### Crystals of space group P2_1/c: minimum direct gaps

We run r2SCAN+rVV10 calculations in VASP 6.6.1 on 9 crystals of space group P2_1/c and collect their minimum direct gaps in the table below. The geometry comes from another method: we relax each crystal structure with HSE06+D3 before computing anything else. Unlike the other columns, the mean atomic mass follows from the formula rather than from the calculations.

| crystal | minimum direct gap (eV) | mean atomic mass (u) |
|---|---|---|
| AuCl3 | 1.645 | 75.83 |
| HgH6C2 | 4.600 | 25.63 |
| H3C5 | 2.741 | 7.88 |
| SnS2 | 2.373 | 60.94 |
| H7C11N | 2.339 | 8.06 |
| H2C4NO | 3.426 | 10.01 |
| H2SeC4N | 3.035 | 17.88 |
| SiS2 | 3.782 | 30.74 |
| H2C4SN | 3.187 | 12.02 |

If we scan the minimum direct gap column, HgH6C2 comes out on top and AuCl3 ends up at the bottom. Minimum direct gap goes up and down with no clear relation to mean atomic mass in these crystals.